The table lists the mean nearest-neighbour distance, band gap and surface energy of 6 films that contain oxygen, calculated with PBE in GPAW.

```json
[
  {"crystal": "CuO(101)", "crystal structure": "P4_2/mmc", "film": "7.7 Å", "mean nearest-neighbour distance (Å)": 1.89, "band gap (eV)": 0.000, "surface energy (J/m²)": 0.6},
  {"crystal": "ZrHf2TiO8(010)", "crystal structure": "Cmm2", "film": "3.4 Å", "mean nearest-neighbour distance (Å)": 1.99, "band gap (eV)": 0.000, "surface energy (J/m²)": 1.9},
  {"crystal": "MgCdO2(110)", "crystal structure": "P4/mmm", "film": "11.5 Å", "mean nearest-neighbour distance (Å)": 2.21, "band gap (eV)": 0.372, "surface energy (J/m²)": 0.5},
  {"crystal": "KAlMo2O8(10-10)", "crystal structure": "P-3m1", "film": "4.9 Å", "mean nearest-neighbour distance (Å)": 1.80, "band gap (eV)": 0.482, "surface energy (J/m²)": 1.9},
  {"crystal": "AlInO3(100)", "crystal structure": "C2/m", "film": "12.8 Å", "mean nearest-neighbour distance (Å)": 1.87, "band gap (eV)": 2.410, "surface energy (J/m²)": 0.4},
  {"crystal": "GeO2(0001)", "crystal structure": "P3_121", "film": "7.7 Å", "mean nearest-neighbour distance (Å)": 1.78, "band gap (eV)": 2.538, "surface energy (J/m²)": 0.8}
]
```

Where the mean nearest-neighbour distance is larger, the band gap is mostly smaller. An exception is MgCdO2(110): its mean nearest-neighbour distance is larger than that of CuO(101) (2.21 Å against 1.89 Å), yet its band gap is larger (0.372 eV against 0.000 eV).